Results for ionisation energy and mean nearest-neighbour distance of films with (10-10) faces

For 9 films with (10-10) faces, the ionisation energy and mean nearest-neighbour distance were calculated with r2SCAN in the unnamed plane-wave code, and the results are collected in the following table.

```
crystal            crystal structure                    film  ionisation energy (eV)  mean nearest-neighbour distance (Å)
Al3GaIn2N6(10-10)                  –  9 Å, In at the surface                     5.2                                1.928
ZnO(10-10)                  wurtzite                   8.5 Å                     5.9                                1.899
AlInCu2O4(10-10)               P-3m1                   8.0 Å                     4.8                                1.881
AlAgO2(10-10)               P6_3/mmc                  10.0 Å                     5.4                                1.934
ZnS(10-10)                    P6_3mc                   7.8 Å                     5.3                                2.216
CsCaBr3(10-10)              P6_3/mmc                   6.7 Å                     6.4                                3.034
LaYO3(10-10)                     R32                   5.2 Å                     4.2                                2.199
InN(10-10)                  wurtzite                  15.5 Å                     5.2                                2.122
AlN(10-10)                  wurtzite                  13.5 Å                     5.8                                1.845
```

The ionisation energy and the mean nearest-neighbour distance do not appear to be related in any clear way for the crystals listed here.